The table gives mean nearest-neighbour distance and minimum direct gap of 11 crystals that contain hydrogen. These are calculated values, obtained with r2SCAN in the unnamed plane-wave code.

| crystal | mean nearest-neighbour distance (Å) | minimum direct gap (eV) |
|---|---|---|
| Ca2H3NO6 (P-62m) | 1.312 | 3.917 |
| AlHO2 (Pmn2_1) | 1.358 | 6.866 |
| Ba2H3NO6 (P-62m) | 1.365 | 3.237 |
| CoHO2 (Pnnm) | 1.369 | 1.610 |
| AlHO2 (Pa-3) | 1.373 | 6.452 |
| Ca2PH3O6 (P-62m) | 1.397 | 2.064 |
| ScHO2 (Pnma) | 1.457 | 5.261 |
| Li2HN (R3m) | 1.457 | 3.227 |
| Cu2HIO (Pnma) | 1.715 | 1.040 |
| K2HN (R3m) | 1.791 | 1.328 |
| Ag2HCl (R-3m) | 2.373 | 0.707 |

AlHO2 (Pmn2_1) has the largest minimum direct gap in the table, at 6.866 eV. Ag2HCl has the smallest, at 0.707 eV. Sorting by mean nearest-neighbour distance roughly reverses the order by minimum direct gap. A larger mean nearest-neighbour distance mostly means a smaller minimum direct gap. Compare ScHO2 and CoHO2. Mean nearest-neighbour distance: 1.457 Å and 1.369 Å. Minimum direct gap: 5.261 eV and 1.610 eV. So ScHO2 has the larger mean nearest-neighbour distance but the larger minimum direct gap. AlHO2 (Pa-3) and Ca2H3NO6 are another exception. AlHO2 (Pa-3) has the larger mean nearest-neighbour distance (1.373 Å against 1.312 Å), but its minimum direct gap is larger (6.452 eV against 3.917 eV). Grouped by whether they contain oxygen: mean minimum direct gap is 3.806 eV for the 8 that do and 1.754 eV for those that do not. Compare AlHO2 (Pa-3) and Ca2PH3O6. Mean nearest-neighbour distance: 1.373 Å and 1.397 Å, almost equal. Minimum direct gap: 6.452 eV and 2.064 eV, clearly apart. Not every crystal here is known to be possible to make. Some exist only on paper. Calculations of this kind do not settle that.